The table lists elastic constant C33, minimum optical phonon frequency and elastic constant C44 for 12 crystals of space group R3m that contain nitrogen. All values are calculated with PET-MAD-S 1.6 in UPET.

| crystal | C33 (GPa) | min. optical phonon at Γ (cm⁻¹) | C44 (GPa) |
|---|---|---|---|
| Si4GeSnN8 | 609 | 185.80 | 194 |
| HfTiSiN | 332 | 155.65 | 94 |
| MgSnN2 | 254 | 135.49 | 53 |
| Sc2AlGaN4 | 506 | 115.59 | 127 |
| AlGa4N5 | 416 | 91.99 | 99 |
| BaHfNCl | 114 | 90.40 | 32 |
| YSc2GaN4 | 389 | 88.59 | 98 |
| CaSnNCl | 31 | 82.73 | 7 |
| Al5P3N2 | 260 | 82.71 | 56 |
| Al3Ga2As3N2 | 219 | 52.80 | 47 |
| In5As2P2N | 137 | 34.18 | 26 |
| AlIn4Sb3N2 | 121 | 27.98 | 23 |

Crystals with a higher elastic constant C44 mostly have a higher minimum optical phonon frequency. YSc2GaN4 and MgSnN2 go against this. YSc2GaN4 has the higher elastic constant C44 (98 GPa against 53 GPa) but a lower minimum optical phonon frequency (88.59 cm⁻¹ against 135.49 cm⁻¹).

A further exception: although the elastic constant C44 of Al5P3N2 (56 GPa) is higher than that of BaHfNCl (32 GPa), the minimum optical phonon frequency of Al5P3N2 (82.71 cm⁻¹) is lower than that of BaHfNCl (90.40 cm⁻¹). The highest minimum optical phonon frequency belongs to Si4GeSnN8 at 185.80 cm⁻¹, the lowest minimum optical phonon frequency to AlIn4Sb3N2 at 27.98 cm⁻¹. 3 crystals contain tin. Their mean minimum optical phonon frequency is 134.67 cm⁻¹, that of the others 82.21 cm⁻¹.